### Crystals of space group C2, calculated maximum atomic spin moment and formation energy

For 10 crystals of space group C2, the table lists maximum atomic spin moment and formation energy as calculated at the PBEsol level in GPAW 26.7.0. The mean atomic mass needs no calculation. I derived it from the formula of each crystal.

| crystal | max. spin moment of an atom (μB) | formation energy (eV/atom) | mean atomic mass (u) |
|---|---|---|---|
| Fe2TeSO8F2 | 4.04 | -1.2766 | 31 |
| V2MnCuTe7 | 3.24 | 0.0212 | 101 |
| V2MnCuSe7 | 3.24 | -0.2823 | 70 |
| KCrAs2S7 | 2.53 | -0.3757 | 42 |
| Ti2FeSeS2 | 2.38 | -1.0099 | 49 |
| Tl2Fe2Ni2TeS3 | 1.61 | -0.3186 | 86 |
| Fe6NiPtB8 | 1.29 | -0.3323 | 42 |
| CoCuF8 | 1.15 | -1.2432 | 27 |
| VSn3Se2S6 | 0.79 | -0.4667 | 63 |
| NiCu | 0.25 | 0.0350 | 61 |

The maximum atomic spin moment is largest for Fe2TeSO8F2 and smallest for NiCu. In this set, knowing the formation energy of a crystal tells little about its maximum atomic spin moment. I find a mean maximum atomic spin moment of 1.05 μB for the 3 crystals that contain nickel and of 2.48 μB for the remainder.